### Films that contain silicon: calculated work function and density of states near the Fermi level

For 9 films that contain silicon, we calculated the work function and density of states near the Fermi level with PBE, using CP2K, and the results are collected in the table below. The crystal structures used here had been relaxed beforehand with a different method, PBEsol.

```
crystal	crystal structure	film	work function (eV)	DOS within 0.2 eV of the Fermi level (states/eV per atom)
W5Si5Ge3C2(100)	–	8 Å, C at the surface	4.763	0.5
Co2NiSi6(100)	Immm	5.6 Å	4.885	0.5
TiNiSi2(100)	Pmmn	5.8 Å	4.668	0.5
WSiGe(110)	I4mm	11.5 Å	4.306	0.6
ZrTiSi2(010)	Pmc2_1	10.3 Å	3.818	0.7
HfTiSi2(010)	P2_1/m	3.7 Å	4.245	0.7
TiSi(100)	Cmmm	5.4 Å	3.960	0.9
Ni2Si(010)	Pnma	3.7 Å	4.877	1.0
CoNiSi(010)	Pnma	7.3 Å	4.853	1.0
```

Within this table, the work function and the density of states near the Fermi level show no clear relation to each other. The largest work function in the table belongs to Co2NiSi6(100) (4.885 eV), and the smallest belongs to ZrTiSi2(010) (3.818 eV).